This table lists the volume per atom, bulk modulus and shear modulus of 14 crystals of space group Cmme, calculated with PET-MAD-S 1.6 in UPET.

```
crystal    volume per atom (Å³)  bulk modulus (GPa)  shear modulus (GPa)
Cd3BiAs                    28.7                37.3                 9.84
Cd3SbAs                    27.9                44.8                12.31
SnBi2Se4                   29.3                48.3                24.43
Cd3AsP                     24.8                57.1                20.01
Zn3AsP                     19.0                73.0                34.57
ZrAl4Cu                    17.2                90.4                18.61
TiAl4Cu                    16.0                94.9                23.45
Cu3AsP                     16.2               100.2                27.91
Al4CuW                     16.1               100.5                21.43
NbMo                       16.9               146.8                58.34
VMoGe4                     14.7               148.5               132.51
TaWMo4                     16.1               184.5                97.14
WSiGe                      14.2               188.5               154.19
Zr2HfTiN4                  11.4               220.2               135.14
```

On the whole, a larger volume per atom goes along with a lower bulk modulus in this table. NbMo and TiAl4Cu go against the trend. With 16.9 Å³ against 16.0 Å³, NbMo has the larger volume per atom, yet its bulk modulus of 146.8 GPa is higher than the 94.9 GPa of TiAl4Cu. At 220.2 GPa, the bulk modulus of Zr2HfTiN4 is the highest bulk modulus here. The lowest bulk modulus is that of Cd3BiAs, at 37.3 GPa.